Calculated values of the Poisson's ratio, Young's modulus, volume per atom and transverse speed of sound are presented for 9 crystals that contain zirconium. The calculations were carried out with SevenNet at the SevenNet-l3i5 level.

| crystal | Poisson's ratio | Young's modulus (GPa) | volume per atom (Å³) | transverse speed of sound (km/s) |
|---|---|---|---|---|
| ZrTiMo2C4 (C2/m) | 0.2729 | 356 | 11.005 | 4.420 |
| ZrGeO4 (P-42_1m) | 0.2887 | 246 | 11.509 | 4.173 |
| Zr2HfTiN4 (Pmm2) | 0.2834 | 326 | 11.572 | 3.890 |
| Ba3Zr2SnO9 (P-3m1) | 0.2523 | 220 | 15.136 | 3.746 |
| ZrTiNb2N4 (P4mm) | 0.3170 | 256 | 11.014 | 3.683 |
| Zr3Ge3N8 (C2) | 0.3249 | 151 | 13.041 | 3.226 |
| Sr4ZrHfO8 (P2/m) | 0.2855 | 142 | 15.290 | 3.090 |
| Zr2SO3 (Pmn2_1) | 0.3604 | 134 | 12.338 | 2.896 |
| ZrHfGe2O8 (Pm) | 0.3529 | 78 | 11.846 | 2.132 |

The volume per atom and the Young's modulus broadly move in opposite directions: where the former is larger, the latter is usually lower. One exception is Ba3Zr2SnO9 relative to ZrHfGe2O8. The volume per atom is 15.136 Å³ for Ba3Zr2SnO9 and 11.846 Å³ for ZrHfGe2O8, but the Young's modulus of Ba3Zr2SnO9, 220 GPa, is higher than the 78 GPa of ZrHfGe2O8.

Across the table, the volume per atom spans from 11.005 Å³ in ZrTiMo2C4 up to 15.290 Å³ in Sr4ZrHfO8. A mean volume per atom of 11.197 Å³ is obtained for the 3 crystals that contain titanium, as opposed to 13.193 Å³ for the rest of the set. Whether all of these crystals can actually be prepared is not addressed by calculations of this type, and several exist only in theory.